### Calculated band gaps for crystals that contain indium

The table below lists band gaps for 10 crystals that contain indium, calculated with r2SCAN+D3(BJ)-ATM in the unnamed plane-wave code. All structures had first been relaxed using PBE+D3(BJ). The mean atomic mass is fixed by the formula and is not an output of the calculations.

| crystal | structure | band gap (eV) | mean atomic mass (u) |
|---|---|---|---|
| In2Te3 | R-3m | 0.000 | 122.49 |
| InSbTe3 | C2/m | 0.000 | 123.88 |
| In2Te3 | C2/m | 0.000 | 122.49 |
| InSbTeSe2 | R3m | 0.248 | 104.42 |
| InB3N4 | Imm2 | 0.286 | 25.41 |
| In3TeSeS | Cm | 0.732 | 97.18 |
| In2SeS | Cm | 0.895 | 85.17 |
| GaInSe2 | Pm | 0.909 | 85.62 |
| Al2GaIn9Te3Se9 | P31m | 0.935 | 93.78 |
| GaInSeS | P3m1 | 0.959 | 73.89 |

Among the 6 crystals that contain selenium, the mean band gap is 0.780 eV, compared with 0.071 eV for the remaining ones. There is a tendency for the mean atomic mass to go down as the band gap goes up, with some exceptions. The tendency does not hold for Al2GaIn9Te3Se9 and InB3N4. Although Al2GaIn9Te3Se9 has the larger band gap, 0.935 eV compared with 0.286 eV, its mean atomic mass of 93.78 u is higher than the 25.41 u of InB3N4.